Calculated degree of spin polarisation near the Fermi level, formation energy, density of states near the Fermi level and maximum atomic spin moment for crystals of space group C2/m

Here we look at 9 crystals of space group C2/m. For each one, the table gives the degree of spin polarisation near the Fermi level, formation energy, density of states near the Fermi level and maximum atomic spin moment as calculated with PBEsol using the unnamed code.

| crystal | degree of spin polarisation (%) | formation energy (eV/atom) | DOS within 0.2 eV of the Fermi level (states/eV per atom) | max. spin moment of an atom (μB) |
|---|---|---|---|---|
| Cr2NiS4 | 45.1 | -0.6466 | 0.51 | 2.240 |
| Co3Se4 | 10.5 | -0.3333 | 0.79 | 0.186 |
| FeCo2Ni2 | 67.7 | 0.0045 | 1.04 | 2.505 |
| MnFe5 | 49.9 | 0.0416 | 1.11 | 2.096 |
| TaCo5 | 46.4 | -0.0845 | 1.15 | 1.319 |
| FeNi7 | 73.1 | -0.0318 | 1.25 | 2.733 |
| CoRh | 2.4 | 0.0564 | 1.33 | 1.763 |
| Mn2Fe2Co | 15.2 | 0.0859 | 1.37 | 2.189 |
| Ni7Pd | 79.1 | 0.0314 | 1.61 | 0.712 |

The highest formation energy belongs to Mn2Fe2Co, at 0.0859 eV/atom. At the other end sits Cr2NiS4, whose formation energy of -0.6466 eV/atom is the lowest in the table. Next, compare density of states near the Fermi level and formation energy. In this table, a higher density of states near the Fermi level usually goes along with a higher formation energy. Exceptions do occur, such as TaCo5 compared with FeCo2Ni2. With 1.15 states/eV per atom against 1.04 states/eV per atom, TaCo5 has the higher density of states near the Fermi level, but its formation energy (-0.0845 eV/atom) is lower than that of FeCo2Ni2 (0.0045 eV/atom). For a further exception, take FeNi7 and MnFe5. You would expect FeNi7, with the higher density of states near the Fermi level of 1.25 states/eV per atom against 1.11 states/eV per atom, to follow the trend. Its formation energy, however, is lower: -0.0318 eV/atom for FeNi7 compared with 0.0416 eV/atom for MnFe5. Splitting the table into two groups helps. Those that contain iron, 4 crystals in all, average 0.0250 eV/atom in formation energy, compared with -0.1953 eV/atom for the rest.